Table of shear modulus and maximum zone-centre phonon frequency without LO shift for crystals that contain potassium

The following data cover 11 crystals that contain potassium. Their shear modulus and maximum zone-centre phonon frequency without LO shift were calculated with PET-OMat-S, using UPET 0.3.1. It should be borne in mind that calculations such as these do not establish whether the crystals can be made. Several exist only on paper.

```json
[
  {"crystal": "K6InAuS4", "structure": "R-3", "shear modulus (GPa)": 6.2, "max. phonon at Γ, no LO shift (cm⁻¹)": 301},
  {"crystal": "RbKLa2S4", "structure": "C2/m", "shear modulus (GPa)": 21.4, "max. phonon at Γ, no LO shift (cm⁻¹)": 245},
  {"crystal": "KTlO2", "structure": "Fd-3m", "shear modulus (GPa)": 7.0, "max. phonon at Γ, no LO shift (cm⁻¹)": 682},
  {"crystal": "K2TaSbO6", "structure": "P4/mmm", "shear modulus (GPa)": 115.8, "max. phonon at Γ, no LO shift (cm⁻¹)": 767},
  {"crystal": "K2OsMoO6", "structure": "P4/mmm", "shear modulus (GPa)": 105.9, "max. phonon at Γ, no LO shift (cm⁻¹)": 648},
  {"crystal": "KScGa8", "structure": "C2/m", "shear modulus (GPa)": 19.4, "max. phonon at Γ, no LO shift (cm⁻¹)": 219},
  {"crystal": "K2WSnO6", "structure": "Fm-3m", "shear modulus (GPa)": 97.0, "max. phonon at Γ, no LO shift (cm⁻¹)": 855},
  {"crystal": "KEuAu2As2", "structure": "P-3m1", "shear modulus (GPa)": 19.6, "max. phonon at Γ, no LO shift (cm⁻¹)": 165},
  {"crystal": "K4PdPtC4", "structure": "P-3m1", "shear modulus (GPa)": 16.4, "max. phonon at Γ, no LO shift (cm⁻¹)": 1814},
  {"crystal": "RbKHo2S4", "structure": "C2/m", "shear modulus (GPa)": 27.5, "max. phonon at Γ, no LO shift (cm⁻¹)": 268},
  {"crystal": "K4SnP2", "structure": "R-3m", "shear modulus (GPa)": 7.4, "max. phonon at Γ, no LO shift (cm⁻¹)": 266}
]
```

The values of shear modulus span the interval between K6InAuS4, with 6.2 GPa, and K2TaSbO6, with 115.8 GPa. Judged from this table, maximum zone-centre phonon frequency without LO shift and shear modulus are not related in any obvious manner.